Calculations with r2SCAN in VASP supplied the surface energy and work function shown for the 11 films that contain strontium in this table.

```
crystal          crystal structure    film  surface energy (J/m²)  work function (eV)
Sr2FeO3(001)                  Immm  12.4 Å                  0.717                 1.4
SrHfB2C2(11-20)              P-3m1   4.4 Å                  1.129                 2.5
BaSrSi4(110)                C222_1   6.7 Å                  0.906                 3.3
SrSi2(110)                I4_1/amd  14.0 Å                  0.720                 3.3
SrScSi4(100)                 I-4m2   6.3 Å                  0.777                 3.5
SrGe2(11-20)             CdI2 type  10.3 Å                  0.643                 3.6
SrHfSb2(11-20)                R-3m   6.3 Å                  0.900                 3.7
SrPtGe3(100)                  I4mm   4.5 Å                  0.807                 4.1
SrAuSi3(100)                  I4mm   4.4 Å                  0.777                 4.1
SrCu2O3(100)                  Cmmm   9.8 Å                  1.023                 4.2
SrAg4Sb2(10-10)               R-3m   6.8 Å                  0.871                 4.3
```

Across these crystals, knowing the surface energy says little about the work function. The largest work function in the set belongs to SrAg4Sb2(10-10) (4.3 eV), and the smallest belongs to Sr2FeO3(001) (1.4 eV).